**Exercise: band gap and mean nearest-neighbour distance across crystals of space group C2/m**

The table below lists the calculated band gap and mean nearest-neighbour distance of 15 crystals of space group C2/m, obtained with AM05 in SIESTA 5.4.2. Mean atomic masses need no calculation of this kind, since they follow from the formula.

\begin{tabular}{lrrr}
\hline
crystal & mean atomic mass (u) & band gap (eV) & mean nearest-neighbour distance (Å) \\
\hline
TlBiTeSe & 155 & 0.35 & 3.0896 \\
Pb4Te2SeS & 149 & 0.60 & 3.0727 \\
Y2AlSi2Sn & 63 & 0.00 & 2.7662 \\
Si7Ge & 34 & 0.00 & 2.4710 \\
TiTlPSe5 & 85 & 0.80 & 2.4109 \\
Hf3CN2 & 96 & 0.00 & 2.2543 \\
Li3Hg2SbO6 & 53 & 0.72 & 2.1208 \\
Li3Ni2SbO6 & 30 & 1.09 & 2.0701 \\
AgAsO2 & 54 & 1.78 & 1.9370 \\
YSc2Cu3O6 & 39 & 2.45 & 1.9099 \\
NbCuO3 & 41 & 1.18 & 1.8730 \\
MgSiO3 & 20 & 4.31 & 1.7844 \\
MgV2O6 & 25 & 2.62 & 1.7414 \\
Mn2P2O7 & 26 & 1.75 & 1.6514 \\
MgH4Cl2O2 & 15 & 5.45 & 1.3603 \\
\hline
\end{tabular}

Band gap and mean nearest-neighbour distance tend to move in opposite directions here, a larger band gap mostly coming with a smaller mean nearest-neighbour distance. Against the tendency, Pb4Te2SeS combines a larger band gap than Hf3CN2 (0.60 eV against 0.00 eV) with a mean nearest-neighbour distance that is larger (3.0727 Å against 2.2543 Å). Turning to TlBiTeSe and Y2AlSi2Sn, we meet another exception. The band gap is larger for TlBiTeSe (0.35 eV) than for Y2AlSi2Sn (0.00 eV), yet the mean nearest-neighbour distance of TlBiTeSe is larger, at 3.0896 Å compared with 2.7662 Å for Y2AlSi2Sn. Of all entries, TlBiTeSe shows the largest mean nearest-neighbour distance (3.0896 Å), while MgH4Cl2O2 shows the smallest (1.3603 Å).